**Calculated energy above the bulk, layer spacing and effective electron mass of sheets that contain selenium**

The table below lists the energy above the bulk, layer spacing and effective electron mass of 9 sheets that contain selenium, all calculated with rev-vdW-DF2 in VASP.

```
crystal,form,energy above the bulk (J/m²),layer spacing (Å),electron mass (mₑ)
MoSe2,4 layers,0.4,6.50,0.61
GaInSe2,3 layers,0.3,8.22,0.13
WSe2,3 layers,0.4,6.56,0.54
InSe,2 layers,0.3,8.37,0.15
GaIn3Se4,2 layers,0.3,8.29,0.14
Ga2TeSe,3 layers,0.3,8.23,0.13
WMoSe3S,2 layers,0.4,6.47,0.81
Ga2SeS,3 layers,0.3,7.91,0.17
Ga3InSe4,2 layers,0.2,8.16,0.14
```

There is a tendency here: the higher the energy above the bulk, the larger the effective electron mass. It does not hold for every pair. Not every pair follows this. The effective electron mass of GaInSe2 (0.13 mₑ) is smaller than that of Ga3InSe4 (0.14 mₑ), even though GaInSe2 has a higher energy above the bulk, 0.3 J/m² against 0.2 J/m².